### Table of densities of states at the Fermi level for crystals that contain silicon

I ran LAK calculations in VASP for 8 crystals that contain silicon, and the table collects their densities of states at the Fermi level. The crystal structures were relaxed with PBEsol before these calculations. The mean atomic mass is not a calculated result. It follows from the formula.

| crystal | DOS at the Fermi level (states/eV per atom) | mean atomic mass (u) |
|---|---|---|
| NiSi (P2_13) | 0.308 | 43.4 |
| NiSi (Pmmn) | 0.251 | 43.4 |
| PdSi (I4/mcm) | 0.225 | 67.3 |
| NiSi (Pnma) | 0.220 | 43.4 |
| PdSi (Pnma) | 0.218 | 67.3 |
| CoPd2Si6 (Immm) | 0.142 | 48.9 |
| CoPt2Si6 (Immm) | 0.139 | 68.6 |
| CoNi2Si6 (Immm) | 0.126 | 38.3 |

I see no clear relation between density of states at the Fermi level and mean atomic mass in this table.